Data for point defects in crystals that contain sulfur: calculated gap between filled and empty levels and maximum shift of a host atom

The following data cover 10 point defects in crystals that contain sulfur. For each, the table gives the gap between filled and empty levels and maximum shift of a host atom, calculated with LDA in SIESTA.

| crystal | crystal structure | defect | gap between filled and empty levels (eV) | max. shift of a host atom (Å) |
|---|---|---|---|---|
| WS2 | P6_3/mmc | H interstitial, cell of 25 atoms | 0.00 | 0.086 |
| Zn5CdTe3S3 | P3m1 | Zn vacancy (site 5 of 5), cell of 35 atoms | 0.00 | 0.886 |
| PbS | rock salt | Pb vacancy, cell of 31 atoms | 0.00 | 0.066 |
| Pt3Se5S | – | Pt-on-Se antisite (site 3 of 5), sheet, cell of 27 atoms | 1.24 | 0.043 |
| HgS | wurtzite | Hg-on-S antisite, cell of 36 atoms | 0.12 | 0.690 |
| TiS2 | CdI2 type | N interstitial, +1% biaxial strain in the (0001) plane, cell of 28 atoms | 0.00 | 0.842 |
| Ge2SnS3 | P3m1 | Ge vacancy (site 2 of 2), cell of 23 atoms | 0.00 | 0.166 |
| ZnS | zinc blende | O interstitial, cell of 33 atoms | 2.14 | 0.641 |
| Mo4TeSeS6 | Cm | Mo vacancy (site 4 of 4), cell of 23 atoms | 0.00 | 0.568 |
| HfS2 | CdI2 type | S interstitial, −1% biaxial strain in the (0001) plane, cell of 28 atoms | 0.74 | 1.043 |

The maximum shift of a host atom ranges from 0.043 Å for the Pt-on-Se antisite in Pt3Se5S to 1.043 Å for the S interstitial in HfS2. For these crystals the gap between filled and empty levels and the maximum shift of a host atom appear unrelated, at least in any way that is clear from the table.